Table: density and volume per atom for crystals of space group P-6m2

This page gives calculated density and volume per atom for 9 crystals of space group P-6m2. The calculations were done in VASP at the revTPSS level. The mean atomic mass is simply derived from the formula, so it does not depend on the calculations.

| crystal | mean atomic mass (u) | density (g/cm³) | volume per atom (Å³) |
|---|---|---|---|
| Mg2PBr | 39.87 | 2.68 | 24.71 |
| MgSc2C2 | 27.65 | 2.92 | 15.73 |
| Y2GaInS6 | 55.47 | 3.86 | 23.87 |
| Ti4P2IBr | 57.53 | 5.50 | 17.38 |
| Ti2PI | 63.40 | 5.76 | 18.27 |
| LiCo6P4 | 44.04 | 6.74 | 10.85 |
| HgCdTe2 | 142.05 | 6.80 | 34.67 |
| Ga5Hg | 91.53 | 8.15 | 18.66 |
| TiTaNbN3 | 60.62 | 9.72 | 10.36 |

TiTaNbN3 comes out with the highest density, at 9.72 g/cm³, while Mg2PBr has the lowest density, at 2.68 g/cm³. There is a rough trend that the density is higher where the mean atomic mass is higher. Ti4P2IBr and LiCo6P4 do not follow this. The mean atomic mass of Ti4P2IBr is higher (57.53 u versus 44.04 u), but its density of 5.50 g/cm³ is lower than the 6.74 g/cm³ of LiCo6P4. Ti4P2IBr has the heavier atoms, yet it is still the less dense crystal. That comes down to volume: each atom in Ti4P2IBr takes up 17.38 Å³, while in LiCo6P4 it takes up 10.85 Å³.